Calculated values of volume per atom, net spin moment per atom and degree of spin polarisation near the Fermi level across crystals that contain nickel

Using SIESTA at the WC level, we calculated the volume per atom, net spin moment per atom and degree of spin polarisation near the Fermi level of 13 crystals that contain nickel. The results are tabulated below.

| crystal | structure | volume per atom (Å³) | net moment per atom (μB) | degree of spin polarisation (%) |
|---|---|---|---|---|
| NiCuO2 | R-3m | 10.142 | 0.24 | 85 |
| MnFeCoNi | Pmmm | 10.539 | 1.13 | 36 |
| FeNi3 | Pmmm | 10.651 | 1.13 | 69 |
| FeNi | P2/m | 10.880 | 1.62 | 58 |
| Fe3Ni2 | R-3m | 11.140 | 1.87 | 70 |
| NiAgO2 | R-3m | 11.204 | 0.21 | 65 |
| Fe2Co2Ni3Pd | Pmm2 | 11.264 | 1.40 | 59 |
| Mn2Co2Ni3Pd | Pmm2 | 11.370 | 1.28 | 12 |
| Ni3Pd | Cu3Au type | 11.569 | 0.60 | 81 |
| FeCoNiPd | P2/m | 11.889 | 1.38 | 68 |
| NiPd | R-3m | 12.797 | 0.53 | 79 |
| Fe3NiPt2 | P4/mmm | 12.980 | 1.71 | 69 |
| MnInNi2 | Heusler | 13.300 | 1.06 | 34 |

In this table, the degree of spin polarisation near the Fermi level and the net spin moment per atom show no clear relationship. The net spin moment per atom ranges from 0.21 μB for NiAgO2 to 1.87 μB for Fe3Ni2.